Listed below are 11 crystals that contain zinc together with their mean nearest-neighbour distance and density, as calculated with PET-MAD-S 1.6+D3(BJ) using UPET. The mean atomic mass in the table is not a calculated result but follows directly from the chemical formula.

| crystal | structure | mean nearest-neighbour distance (Å) | mean atomic mass (u) | density (g/cm³) |
|---|---|---|---|---|
| ZnN2O6 | Pa-3 | 1.34 | 21.04 | 3.06 |
| Li2Zn2AsP | P-4m2 | 2.48 | 41.76 | 4.36 |
| Mg3ZnO4 | Pm-3m | 2.10 | 25.29 | 4.54 |
| CdZnS2 | P-4m2 | 2.38 | 60.48 | 4.58 |
| ZnCo2S4 | spinel | 2.26 | 44.50 | 4.79 |
| Zn4CdSe5 | R3m | 2.45 | 76.88 | 5.44 |
| ZnI2 | CdI2 type | 2.83 | 106.39 | 5.60 |
| ZnCdTe2 | R3m | 2.68 | 108.25 | 5.77 |
| ZnCd2Te3 | Imm2 | 2.69 | 112.17 | 5.79 |
| ZnCdO2 | Pmc2_1 | 2.01 | 52.45 | 6.36 |
| ZnCdO2 | Pmn2_1 | 2.01 | 52.45 | 6.46 |

The largest mean nearest-neighbour distance in the table belongs to ZnI2 (2.83 Å), the smallest to ZnN2O6 (1.34 Å). For most pairs of crystals, the one with the higher mean atomic mass also has the larger mean nearest-neighbour distance. ZnCdO2 (Pmc2_1) and Li2Zn2AsP run against this tendency. ZnCdO2 (Pmc2_1) has the higher mean atomic mass of the two (52.45 u and 41.76 u), while its mean nearest-neighbour distance is smaller (2.01 Å and 2.48 Å).